### Band gaps of crystals of space group P3m1

Listed: 15 crystals of space group P3m1, with their band gaps from LDA calculations in PySCF. Before these calculations, the structures had been relaxed with PBEsol. Mean atomic mass: taken from the formula, not from the calculations.

```
crystal     band gap (eV)  mean atomic mass (u)
CuAuPdSn             0.00                   121
Ga3InSb4             0.00                   101
Cd2TeS               0.00                    96
Cd2AsBr              0.00                    95
ZnHgS2               0.23                    83
InBSbAs              0.00                    81
GaAlAs2              0.59                    62
Al2GaIn3P6           0.68                    54
ZnCdO2               0.00                    52
GaAgO2               0.00                    52
B3Sb2P               0.52                    51
SiGe                 0.29                    50
CsKGeF6              5.78                    40
Si3Ge                0.39                    39
Al3AsP2              1.30                    36
```

Mean band gap: 2.15 eV for the 3 crystals that contain germanium, 0.28 eV for the rest. Crystals with a higher mean atomic mass mostly have a smaller band gap. ZnHgS2 and ZnCdO2 go against this. ZnHgS2 has the higher mean atomic mass (83 u against 52 u), yet its band gap is larger: 0.23 eV against 0.00 eV.